### Table of change in volume per atom and distance to the site's neighbours for boron-doped crystals that contain nitrogen

This table holds the change in volume per atom and distance to the site's neighbours of 13 boron-doped crystals that contain nitrogen. The numbers come from SevenNet-0 calculations run in SevenNet.

```
crystal	crystal structure	defect	change in volume (%)	mean distance to neighbours (Å)
Sn3N4	P6_3/m	B-doped, cell of 28 atoms	-9.837	1.63
AlGaInN3	P3m1	B-doped, cell of 24 atoms	-3.519	1.76
Zr3Si3N8	R3	B-doped, cell of 28 atoms	-2.565	1.73
Si2GeN4	P2_1/m	B-doped, cell of 28 atoms	-2.531	1.62
Si2N2O	Cmc2_1	B-doped, cell of 30 atoms	-2.406	1.57
Ti4CN3	R-3m	B-doped, cell of 32 atoms	0.331	2.15
ZrNbCN	P4/mmm	B-doped, +3.6% biaxial strain in the (001) plane, cell of 32 atoms	0.482	2.34
Zr3CN2	P-6m2	B-doped, cell of 36 atoms	0.522	2.38
Ta6C2N	P312	B-doped, cell of 27 atoms	0.800	2.25
Hf2CN	R-3m	B-doped, cell of 28 atoms	0.904	2.33
Hf3CN2	P2/m	B-doped, cell of 24 atoms	1.646	2.32
HfTi2N3	I4/mmm	B-doped, cell of 30 atoms	1.749	2.25
HfTiN	Cmmm	B-doped, cell of 24 atoms	2.370	2.29
```

Crystals with a larger distance to the site's neighbours tend to have a larger change in volume per atom as well. Take B-doped ZrNbCN and B-doped HfTi2N3. The distance to the site's neighbours of B-doped ZrNbCN is larger (2.34 Å vs. 2.25 Å), but its change in volume per atom is smaller (0.482 % vs. 1.749 %). This goes against the trend.